Listed are 9 point defects in crystals that contain phosphorus with their maximum gap near the Fermi level and maximum shift of a host atom, as calculated in GPAW 26.7.0 with PBEsol.

\begin{tabular}{lrrrr}
\hline
crystal & crystal structure & defect & max. gap near the Fermi level (eV) & max. shift of a host atom (Å) \\
\hline
BP & Imm2 & Li interstitial, −1.2\% biaxial strain in the (110) plane, cell of 33 atoms & 0.93 & 0.1 \\
AlP & zinc blende & P-on-Al antisite, cell of 32 atoms & 0.92 & 0.0 \\
AlInAsP & P3m1 & Al-on-In antisite, cell of 36 atoms & 0.90 & 0.1 \\
Al4As3P & Amm2 & Al vacancy (next to 3 As and 1 P), cell of 31 atoms & 0.90 & 0.3 \\
TiPN3 & Amm2 & N vacancy (next to 1 P), cell of 29 atoms & 0.75 & 0.3 \\
B2PN & P3m1 & N-on-P antisite, cell of 36 atoms & 0.57 & 0.2 \\
Al5InAs5P & Cm & In interstitial, cell of 37 atoms & 0.47 & 0.3 \\
SiP & – & P vacancy (site 3 of 3), sheet, cell of 35 atoms & 0.46 & 0.4 \\
Li4PH & C2/c & Li vacancy, cell of 23 atoms & 0.31 & 1.0 \\
\hline
\end{tabular}

The maximum gap near the Fermi level ranged from 0.31 eV for the Li vacancy in Li4PH to 0.93 eV for the Li interstitial in BP. On the whole, a larger maximum shift of a host atom went with a smaller maximum gap near the Fermi level in this table. The Al vacancy in Al4As3P and the N-on-P antisite in B2PN did not fit the tendency. The Al vacancy in Al4As3P had the larger maximum shift of a host atom, 0.3 Å against 0.2 Å, and still the larger maximum gap near the Fermi level, 0.90 eV against 0.57 eV.